# Crystals that contain sulfur: mean nearest-neighbour distance and density

We calculated the mean nearest-neighbour distance and density of 9 crystals that contain sulfur. The method was PET-OMat-S+D3(BJ), and the program was UPET 0.3.1. Unlike the other columns, the mean atomic mass is not computed. It is fixed by the composition.

\begin{tabular}{lrrrr}
\hline
crystal & structure & mean atomic mass (u) & mean nearest-neighbour distance (Å) & density (g/cm³) \\
\hline
Cu2SO4 & Fddd & 32 & 1.608 & 4.208 \\
SrS & rock salt & 60 & 2.995 & 3.697 \\
ZnCd2S3 & C2 & 64 & 2.405 & 4.626 \\
InAgS2 & I-42d & 72 & 2.495 & 4.913 \\
W2Mo2SeS7 & Cm & 72 & 2.412 & 6.693 \\
W2MoS6 & Cm & 73 & 2.403 & 6.883 \\
MgCdTeS & P3m1 & 74 & 2.615 & 4.305 \\
W2SeS3 & P2\_1/m & 90 & 2.428 & 8.227 \\
Cd2TeS & I-42d & 96 & 2.620 & 5.394 \\
\hline
\end{tabular}

Sorting by density roughly sorts the crystals by mean atomic mass as well. Where the density is higher, the mean atomic mass is usually higher. The trend does not hold for W2Mo2SeS7 and MgCdTeS. W2Mo2SeS7 has a higher density than MgCdTeS (6.693 g/cm³ and 4.305 g/cm³). Its mean atomic mass of 72 u is still lower than the 74 u of MgCdTeS. MgCdTeS is less dense than W2Mo2SeS7, although its atoms are heavier. The reason is the space each atom occupies. The volume per atom is 28.58 Å³ for MgCdTeS and 17.84 Å³ for W2Mo2SeS7. Since density is mean atomic mass over volume per atom, the larger volume of MgCdTeS outweighs its heavier atoms. The mean density is 7.268 g/cm³ for the 3 crystals that contain tungsten. It is 4.524 g/cm³ for all other crystals listed. Of all crystals listed, W2SeS3 has the highest density (8.227 g/cm³). SrS has the lowest density (3.697 g/cm³).